## Computed mean nearest-neighbour distances of selected crystals that contain ruthenium

For 8 crystals that contain ruthenium, the mean nearest-neighbour distances were calculated in VASP with PBEsol. The results are tabulated here. The column of mean atomic mass comes from the chemical formula alone.

| crystal | structure | mean nearest-neighbour distance (Å) | mean atomic mass (u) |
|---|---|---|---|
| CuRuWMo | Pmm2 | 2.66 | 111 |
| Al6NiRh2Ru3 | Cmmm | 2.55 | 61 |
| Cu3Ru | P-6m2 | 2.54 | 73 |
| Al2CuRu | P4mm | 2.55 | 55 |
| Nb2FeRuSb2 | P-4m2 | 2.58 | 98 |
| SrCaRu2O6 | Amm2 | 2.07 | 43 |
| Ni2PtRh2Ru | C2/m | 2.59 | 103 |
| Ru2C3 | P6_3/mmc | 1.87 | 48 |

Range of the mean nearest-neighbour distance: from 1.87 Å for Ru2C3 to 2.66 Å for CuRuWMo. A larger mean nearest-neighbour distance mostly goes with a higher mean atomic mass in this table. Al2CuRu has a larger mean nearest-neighbour distance than Cu3Ru (2.55 Å against 2.54 Å). Its mean atomic mass is nevertheless lower: 55 u against 73 u.